This table holds calculated Fermi velocity, net spin moment per atom and density of states near the Fermi level for 6 crystals of space group Pmmm. The method is r2SCAN, and the program is the unnamed code. Structures were relaxed beforehand with PBEsol.

```
crystal,mean Fermi velocity (×10⁵ m/s),net moment per atom (μB),DOS within 0.2 eV of the Fermi level (states/eV per atom)
ScCoH2,3.77,0.186,0.43
ScCrH2,3.77,0.587,0.29
CoCuPt2,5.07,0.669,0.58
Ni3Pd,2.81,0.679,1.19
FeCoNiPt,4.85,1.485,0.48
FeCo2Pt,3.35,1.748,0.81
```

As net spin moment per atom rises, density of states near the Fermi level mostly rises too. Compare ScCrH2 with ScCoH2. With 0.587 μB, ScCrH2 has the larger net spin moment per atom (against 0.186 μB), yet its density of states near the Fermi level of 0.29 states/eV per atom is lower than the 0.43 states/eV per atom of ScCoH2. Averaged over the 3 crystals that contain platinum, the net spin moment per atom is 1.301 μB. Over the remaining crystals it is 0.484 μB. The net spin moment per atom is largest for FeCo2Pt, at 1.748 μB, and smallest for ScCoH2, at 0.186 μB.